**Crystals of space group R-3m: Debye temperature, longitudinal speed of sound, effective hole mass and elastic constant C11**

Listed: Debye temperature, longitudinal speed of sound, effective hole mass and elastic constant C11 of 11 crystals of space group R-3m, computed with PBEsol in the unnamed code.

\begin{tabular}{lrrrr}
\hline
crystal & elastic Debye temperature (K) & longitudinal speed of sound (km/s) & hole mass (mₑ) & C11 (GPa) \\
\hline
HfSi5N8 & 917.79 & 9.652 & 0.60 & 556.0 \\
YSc2Al2N5 & 800.16 & 9.110 & 0.44 & 406.9 \\
Y4InN5 & 558.68 & 6.983 & 0.45 & 331.2 \\
Mg8TeSe4S3 & 416.25 & 5.738 & 0.36 & 125.8 \\
RbBiO2 & 285.98 & 4.111 & 1.73 & 139.4 \\
LiSbSe2 & 261.23 & 3.842 & 0.70 & 90.3 \\
KInSe2 & 230.49 & 3.736 & 0.53 & 71.6 \\
CuBiO2 & 210.63 & 4.227 & 1.27 & 134.9 \\
Pb2TeSe & 194.48 & 3.223 & 0.10 & 85.7 \\
Cs2Pb2O3 & 164.09 & 2.519 & 0.28 & 60.6 \\
AgAu3O2 & 123.26 & 2.748 & 0.29 & 100.2 \\
\hline
\end{tabular}

At 9.652 km/s, the longitudinal speed of sound of HfSi5N8 is the highest in the table. The lowest is that of Cs2Pb2O3, at 2.519 km/s. Where the longitudinal speed of sound is higher, the Debye temperature is usually higher as well. Against this trend, the Debye temperature of CuBiO2 (210.63 K) is lower than that of LiSbSe2 (261.23 K), even though the longitudinal speed of sound of CuBiO2 (4.227 km/s) is higher than that of LiSbSe2 (3.842 km/s). A mean longitudinal speed of sound of 8.582 km/s is found for the 3 crystals that contain nitrogen, against 3.768 km/s for the rest.